### Results for crystals that contain scandium: mean nearest-neighbour distance, effective electron mass and minimum direct gap

For 16 crystals that contain scandium, the mean nearest-neighbour distance, effective electron mass and minimum direct gap were calculated with PBEsol using VASP. The results are collected in the following table.

| crystal | mean nearest-neighbour distance (Å) | electron mass (mₑ) | minimum direct gap (eV) |
|---|---|---|---|
| NaScZn4N4 (P2/m) | 2.0656 | 0.14 | 0.87 |
| YSc3Ga2N6 (Cm) | 2.0182 | 0.30 | 1.94 |
| Sc2AlInN4 (P-4m2) | 2.0388 | 0.31 | 1.77 |
| Sc3In5N8 (P-4) | 2.1130 | 0.31 | 1.46 |
| YSc2Ga2N5 (Immm) | 2.1732 | 0.35 | 0.94 |
| ScSbSe3 (Cc) | 2.7157 | 0.36 | 0.91 |
| RbMg4ScAs4 (P2/m) | 2.6860 | 0.38 | 0.52 |
| YScInN3 (C2/m) | 2.2689 | 0.39 | 1.48 |
| LaScAu2O4 (C2/m) | 2.0574 | 0.39 | 2.32 |
| Y2Sc2GaInN6 (C2) | 2.1991 | 0.40 | 1.43 |
| ScInSiSnO7 (P1) | 1.8284 | 0.40 | 2.89 |
| ScAl2GaO6 (Pm) | 1.8597 | 0.41 | 3.45 |
| YScInN3 (P3m1) | 2.3065 | 0.46 | 1.98 |
| Sc2AlN3 (Cm) | 2.0134 | 0.57 | 2.16 |
| LaMgScO4 (I4mm) | 1.9743 | 0.63 | 2.88 |
| Sc2ZnSiO6 (P2_1/c) | 1.8707 | 2.09 | 4.31 |

Crystals with a larger effective electron mass tend to have a larger minimum direct gap as well, although the relation is not strict. One departure from the trend concerns RbMg4ScAs4 and YSc3Ga2N6. With an effective electron mass of 0.38 mₑ, RbMg4ScAs4 lies above YSc3Ga2N6 at 0.30 mₑ, but its minimum direct gap, 0.52 eV, is smaller than that of YSc3Ga2N6, 1.94 eV. It should be borne in mind that these calculations do not show whether every crystal listed can be made. Some are known only as hypothetical structures.